## A worked example: mean nearest-neighbour distance, formation energy and density in crystals that contain tellurium

We calculated the mean nearest-neighbour distance, formation energy and density of 11 crystals that contain tellurium with TPSS, running the calculations in VASP 6.6.1. The table gathers the results.

```
crystal,structure,mean nearest-neighbour distance (Å),formation energy (eV/atom),density (g/cm³)
Li3NbTe2S2,Cmm2,2.46,-0.9225,2.757
KLiTe,P4/nmm,3.10,-1.1421,3.129
Ca3TeC,Pm-3m,2.72,-0.6644,3.389
Al2TeSe,P4/mmm,2.96,-0.0027,5.198
Sr2MgTeO6,Fm-3m,2.12,-2.3851,5.558
Zn3PbTe4,P-43m,2.75,-0.2633,5.703
ZnPb3Te4,P-43m,2.88,-0.1841,5.744
Sb2As2Te5Se,Pm,2.81,-0.0638,6.047
MgSn2TeO6,Fm-3m,2.12,-1.4414,6.420
ZnHgTeSe,R3m,2.63,-0.2845,6.650
MgPb2TeO6,Fm-3m,2.12,-1.5461,8.642
```

In this table, mean nearest-neighbour distance and formation energy tend to move in the same direction, with a larger mean nearest-neighbour distance in most cases pairing with a higher formation energy. Not every pair follows this rule. KLiTe has a larger mean nearest-neighbour distance than Zn3PbTe4 (3.10 Å against 2.75 Å), yet its formation energy is lower: -1.1421 eV/atom against -0.2633 eV/atom. We cannot tell from these calculations whether all of the crystals can be made. Some of them exist only on paper.